### Calculated elastic constant C13, longitudinal speed of sound, maximum zone-centre phonon frequency without LO shift and elastic constant C33 for a set of crystals that contain niobium

Tabulated are calculated elastic constant C13, longitudinal speed of sound, maximum zone-centre phonon frequency without LO shift and elastic constant C33 (SevenNet-0, SevenNet 0.13.0) for 18 crystals that contain niobium.

```
crystal,structure,C13 (GPa),longitudinal speed of sound (km/s),"max. phonon at Γ, no LO shift (cm⁻¹)",C33 (GPa)
Nb2S5,I4/mmm,52,6.30,489,62.5
ZrHf2NbN4,P4/mmm,175,6.23,528,498.8
Nb2SnO6,P-3m1,89,6.03,715,209.9
Sr2TiNbO6,P4/mmm,100,7.17,582,287.8
HfNbB2,R-3m,202,6.19,581,286.7
ZrHf2NbO8,R3m,193,6.56,556,326.8
NbP,I4_1md,127,6.53,308,229.3
Hf2Nb2CrN5,R3m,207,5.56,597,283.2
TiNb2Co8W,P3m1,165,5.32,341,295.5
TiNbCrN3,P3m1,117,5.93,619,158.9
TiTaNb2Co8,P3m1,166,5.37,321,294.9
TaNbV2O10,P4,57,5.64,943,112.1
NbMo2,I4/mmm,193,5.34,190,249.4
NbFe6Si6,P6/mmm,128,6.51,410,366.2
Nb2MnCoSb2,R3m,136,4.83,229,169.0
Li2NbVO6,R-3,81,7.36,814,198.3
HfTa2NbMo4,P4/mmm,181,4.51,172,262.4
La2NbVO8,I-4,79,5.42,800,146.0
```

Hf2Nb2CrN5 has the highest elastic constant C13 (207 GPa), Nb2S5 the lowest (52 GPa). Crystals with a higher elastic constant C13 mostly have a higher elastic constant C33 as well. One departure: NbMo2 exceeds NbFe6Si6 in elastic constant C13 (193 GPa against 128 GPa), while its elastic constant C33 of 249.4 GPa is lower than the 366.2 GPa of NbFe6Si6. Averaged over the 5 crystals that contain hafnium, the elastic constant C13 is 192 GPa. The remaining crystals average 115 GPa.